Values of change in volume per atom and distance to the site's neighbours for 16 point defects in crystals that contain titanium. They were calculated in VASP with PBEsol.

```
crystal    crystal structure                      defect  change in volume (%)  mean distance to neighbours (Å)
Ti8C5                   R-3m   B-doped, cell of 26 atoms                   1.4                            2.204
ZrTiSi2                   Pm                      25% Ta                   0.0                            2.697
Ti3Al               P6_3/mmc  Si-doped, cell of 24 atoms                  -1.2                            2.783
Ti2NbCN2                Immm                      10% Mo                   0.3                            2.170
TiTa3Si8                C222                    12.5% As                   1.9                            2.721
Ti3GeC2             P6_3/mmc                      25% Sn                   2.0                            3.007
HfTiN2                P4/mmm                     6.25% C                   0.4                            2.161
Hf2TiC3                 Immm                     16.7% N                  -1.0                            2.252
PbTiO3                  P4mm                     8.33% H                  -2.8                            2.006
Ti4CN3                 Pm-3m                    6.25% Nb                   0.8                            2.158
TiVSi4                P2_1/m                    6.25% Zn                   0.2                            2.714
Ba2TiRuO6             P4/mmm                     16.7% N                  -0.1                            1.930
TiTaCN                   R3m                       25% O                   0.7                            2.272
TiNb2CN2                Imm2                      10% Hf                   0.7                            2.200
Ba2TiSnO6               P4mm                     16.7% F                   9.5                            2.234
Ti4AlSi3              I4/mmm                    6.25% Ta                   0.4                            2.745
```

In this table, change in volume per atom and distance to the site's neighbours show no clear relation. Ti3GeC2 with 25% Sn has the largest distance to the site's neighbours in the table, 3.007 Å. Ba2TiRuO6 with 16.7% N has the smallest distance to the site's neighbours, 1.930 Å. Split the table by whether the crystals contain silicon. The 4 that do have a mean distance to the site's neighbours of 2.719 Å. The others average 2.281 Å.